Below are outward shift of the neighbours, maximum shift of a host atom and defect formation energy of 17 point defects in crystals that contain sulfur, calculated with MACE-MPA-0 using MACE.

| crystal | crystal structure | defect | mean outward shift of neighbours (Å) | max. shift of a host atom (Å) | defect formation energy (eV) |
|---|---|---|---|---|---|
| CoNi2S4 | spinel | Ni-on-Co antisite, cell of 28 atoms | 0.043 | 0.044 | 0.1 |
| GaCuS2 | I-42d | Cu vacancy, cell of 31 atoms | -0.060 | 0.090 | 0.5 |
| Zn2SeS | P3m1 | Se-on-S antisite (site 2 of 3), cell of 48 atoms | 0.081 | 0.096 | 0.2 |
| MoTeS | – | Te-on-S antisite, sheet, cell of 36 atoms | 0.075 | 0.170 | 0.7 |
| CuS2 | Pa-3 | Cu-on-S antisite, cell of 24 atoms | -0.214 | 0.214 | 1.2 |
| AgGaS2 | I-42d | Ga vacancy, cell of 31 atoms | -0.062 | 0.287 | 4.2 |
| La2Se2S | P-6m2 | S-on-Se antisite, cell of 35 atoms | -0.067 | 0.295 | -0.1 |
| TlBiS2 | R-3m | Bi-on-Tl antisite, cell of 28 atoms | -0.278 | 0.309 | 1.0 |
| MgPb3S4 | R-3m | S vacancy (next to 6 Pb), cell of 31 atoms | -0.073 | 0.341 | 1.9 |
| CdPb2SeS2 | P-3m1 | S vacancy, cell of 23 atoms | 0.026 | 0.350 | 1.6 |
| Tl2SnAs2S6 | P-3 | S-on-Tl antisite, cell of 33 atoms | -0.013 | 0.429 | 1.7 |
| SnPb3S4 | P4/mmm | S-on-Sn antisite, cell of 32 atoms | 0.086 | 0.499 | 2.5 |
| Hg2SeS | P3m1 | Se vacancy, −0.75% biaxial strain in the (0001) plane, cell of 35 atoms | 0.484 | 0.502 | 1.6 |
| Cd3Se2S | Cm | Se vacancy (site 3 of 4), cell of 35 atoms | -0.325 | 0.724 | 2.6 |
| Ce2ZrS6 | P-3m1 | Ce vacancy, cell of 35 atoms | 0.193 | 0.922 | 7.7 |
| Zn3Hg2Se3S2 | R3m | Se vacancy (next to 1 Hg and 3 Zn), cell of 29 atoms | -0.062 | 1.538 | 2.3 |
| LiAlS2 | P3m1 | Al vacancy, cell of 35 atoms | 0.153 | 1.595 | 2.8 |

At the top of the range in maximum shift of a host atom stands the Al vacancy in LiAlS2 with 1.595 Å. At the bottom stands the Ni-on-Co antisite in CoNi2S4 with 0.044 Å. As a rule, the entries with a higher defect formation energy are also those with a larger maximum shift of a host atom. The Ga vacancy in AgGaS2 and the Se vacancy in Hg2SeS go against this: the Ga vacancy in AgGaS2 has the higher defect formation energy of the two (4.2 eV against 1.6 eV), yet its maximum shift of a host atom is smaller, 0.287 Å against 0.502 Å.